The table holds calculated bulk modulus, volume per atom and elastic constant C11 for 9 crystals that contain sodium. All runs used PET-OMat-S+D3(BJ) in UPET 0.3.1.

```
crystal,structure,bulk modulus (GPa),volume per atom (Å³),C11 (GPa)
Cs2NaInCl6,Fm-3m,22,29.6,42.5
Cs2NaScCl6,Fm-3m,23,28.8,44.4
NaBeBi,P6_3/mmc,35,23.5,132.5
Na2S,antifluorite,34,22.3,56.6
Na3SbS3,R3c,29,21.7,61.4
NaLi5Sb2,P3m1,29,19.8,72.5
Na2PdC2,P-3m1,48,17.6,48.3
NaLaMgMoO6,F-43m,145,11.9,258.6
Na2MoSnO6,R-3,140,11.8,255.4
```

I find the highest elastic constant C11 for NaLaMgMoO6 (258.6 GPa) and the lowest for Cs2NaInCl6 (42.5 GPa). Crystals with a higher elastic constant C11 mostly have a higher bulk modulus as well, though not in every case. I note an exception in NaLi5Sb2 and Na2PdC2. The elastic constant C11 is 72.5 GPa for NaLi5Sb2 and 48.3 GPa for Na2PdC2, and the bulk modulus is 29 GPa and 48 GPa, so the bulk modulus of NaLi5Sb2 is lower.